**Calculated band gap and volume per atom for crystals of four elements**

Here we report the band gap and volume per atom for 16 crystals of four elements, all calculated with PBEsol using Quantum ESPRESSO 7.5.

| crystal | band gap (eV) | volume per atom (Å³) |
|---|---|---|
| ZrTiV2O8 (P1) | 0.0 | 10.4 |
| Si6GeCO16 (P-4) | 5.3 | 13.4 |
| NaNb2CuO6 (R3) | 0.9 | 11.3 |
| Ti2Ta2CN3 (Cm) | 0.0 | 11.8 |
| Mg6SbPN2 (P4/mmm) | 1.2 | 15.3 |
| TiTaWN3 (P-62c) | 0.0 | 10.5 |
| AlGa3Sb2As2 (Cm) | 0.0 | 25.6 |
| HgPdPtTe3 (C2/m) | 0.0 | 24.0 |
| In4SbAsP2 (P-4m2) | 0.0 | 28.2 |
| Na3CaBiSe4 (P-43m) | 1.9 | 31.3 |
| K3Nb3B2O12 (P-62m) | 2.1 | 13.1 |
| Cd2SnPb2Se5 (R3m) | 0.2 | 25.3 |
| Al5InP4N2 (Pm) | 0.4 | 17.4 |
| Cd2SnPb2Te5 (R3m) | 0.0 | 30.1 |
| MgZn2CdO4 (Amm2) | 0.7 | 13.4 |
| Cs2NbCuSe4 (Fddd) | 1.6 | 32.4 |

In these data, the volume per atom does not follow the band gap in any clear way. Averaged over the 3 crystals that contain selenium, the volume per atom comes to 29.7 Å³. The other crystals give a mean of 17.3 Å³. Cs2NbCuSe4 has the largest volume per atom in the table, at 32.4 Å³, and ZrTiV2O8 has the smallest, at 10.4 Å³.